The table below lists formation energy and volume per atom for 13 crystals of three elements, calculated with PBE in Quantum ESPRESSO 7.5.

```
crystal   structure  formation energy (eV/atom)  volume per atom (Å³)
RuMoN2         Pnnm                      0.0977                   9.9
InBN2         P-4m2                      0.0711                  10.2
ZrHfN2         P3m1                     -1.7090                  11.9
PtWO4          P2/c                     -1.2428                  12.2
TaCuN2         R-3m                     -0.5497                  12.6
HfSi2C3        P3m1                      0.1623                  12.9
ScAuC2       P4/nmm                      0.2503                  13.4
Al3SbN2        P3m1                     -0.7208                  15.7
Al4P3N        P-43m                     -0.6504                  17.7
LuInAg2     Heusler                     -0.3657                  20.6
La2ZnRh      P4/mmm                     -0.4687                  25.0
K3Co2Cl7     I4/mmm                     -1.2447                  25.1
In4As3P        P3m1                     -0.2288                  28.8
```

Formation energy is highest for ScAuC2 (0.2503 eV/atom) and lowest for ZrHfN2 (-1.7090 eV/atom). No clear link between formation energy and volume per atom appears in these data. For PtWO4 and K3Co2Cl7, formation energy is nearly equal at -1.2428 eV/atom and -1.2447 eV/atom, while volume per atom differs clearly, 12.2 Å³ against 25.1 Å³.